For 13 films with (001) faces, the ionisation energy and mean nearest-neighbour distance were calculated with PBEsol in VASP 6.6.1, and the table gathers the results.

```
crystal,crystal structure,film,ionisation energy (eV),mean nearest-neighbour distance (Å)
BaSrPdO3(001),–,"13 Å, Ba at the surface",2.10,2.198
Mg2PbSe3(001),–,"9 Å, Mg at the surface",5.11,2.829
AgCl(001),rock salt,21.8 Å,5.34,2.706
Pb2P2S7(001),C2,21.8 Å,5.77,2.170
GeSnO4(001),P-42_1m,12.2 Å,5.88,1.933
WPbO4(001),I4_1/a,6.0 Å,6.11,1.929
Na3SbS4(001),I-43m,17.8 Å,6.13,2.558
In2O3(001),C2/m,19.8 Å,6.55,2.115
TiO2(001),–,"9 Å, O at the surface",6.65,1.839
TaAlO4(001),P2/c,4.9 Å,6.81,1.833
BeO(001),P4_2/mnm,9.4 Å,6.99,1.585
BiPO4(001),Cmcm,14.4 Å,7.27,1.678
LiF(001),rock salt,22.0 Å,7.67,1.996
```

A higher ionisation energy generally goes with a smaller mean nearest-neighbour distance here, although individual crystals may not follow it. LiF(001) and TiO2(001) do not fit the pattern. The ionisation energy of LiF(001), 7.67 eV, is higher than that of TiO2(001), 6.65 eV, but its mean nearest-neighbour distance is larger: 1.996 Å versus 1.839 Å. WPbO4(001) and Na3SbS4(001) have nearly the same ionisation energy, 6.11 eV and 6.13 eV, yet their mean nearest-neighbour distances differ clearly: 1.929 Å against 2.558 Å. No other crystal in the table reaches the mean nearest-neighbour distance of Mg2PbSe3(001), 2.829 Å, and none falls below that of BeO(001), 1.585 Å.